**Calculated distance to the site's neighbours, density of states near the Fermi level and change in volume per atom of point defects in crystals that contain antimony**

For 14 point defects in crystals that contain antimony I computed the distance to the site's neighbours, density of states near the Fermi level and change in volume per atom with r2SCAN. The calculations were carried out in the unnamed plane-wave code, and the table summarizes the results.

| crystal | crystal structure | defect | mean distance to neighbours (Å) | DOS within 0.4 eV of the Fermi level (states/eV per atom) | change in volume (%) |
|---|---|---|---|---|---|
| InCoCuSb | Pmn2_1 | 25% As | 2.49 | 0.54 | -2.4 |
| Sb | R-3m | 3.12% Au | 2.98 | 0.27 | -2.3 |
| Pa3Sb4 | I-43d | 16.7% Zr | 3.10 | 1.91 | -1.9 |
| In7Sb2As5 | C2/m | S-doped, cell of 28 atoms | 2.84 | 0.43 | -1.7 |
| AlIn5Sb4N2 | Pm | 20% Ge | 1.91 | 0.24 | -1.4 |
| Sb3Te2 | R-3m | P-doped, cell of 65 atoms | 3.17 | 0.50 | -1.0 |
| ScPd6Sb | P4/mmm | As-doped, cell of 32 atoms | 2.81 | 0.44 | -0.8 |
| AuSb2 | Pa-3 | Li-doped, cell of 24 atoms | 2.77 | 0.38 | -0.8 |
| GaIn3Sb2As2 | Pm | 25% Sn | 2.89 | 0.35 | -0.3 |
| Mg6GaSb | Pmm2 | Sn-doped, cell of 32 atoms | 3.13 | 0.41 | -0.2 |
| MnCrSb2 | Pnnm | V-doped, cell of 32 atoms | 2.84 | 0.37 | 0.0 |
| In3Sb2P | P3m1 | Sn-doped, cell of 24 atoms | 2.84 | 0.12 | 1.1 |
| Al2InBSb4 | R3m | Si-doped, cell of 32 atoms | 2.75 | 0.09 | 2.3 |
| Ga4SbAs2N | Pmm2 | Pb-doped, cell of 32 atoms | 2.66 | 0.08 | 2.5 |

Of the crystals in the table, Pb-doped Ga4SbAs2N has the largest change in volume per atom, 2.5 %, and InCoCuSb with 25% As has the smallest, -2.4 %. On the whole, the change in volume per atom falls as the density of states near the Fermi level rises: where the density of states near the Fermi level is higher, the change in volume per atom is mostly smaller. An exception is As-doped ScPd6Sb: its density of states near the Fermi level of 0.44 states/eV per atom is higher than that of Sb with 3.12% Au (0.27 states/eV per atom), but its change in volume per atom is larger, -0.8 % compared with -2.3 %. The 3 crystals that contain gallium have a mean change in volume per atom of 0.7 %, compared with -0.8 % for the remaining ones.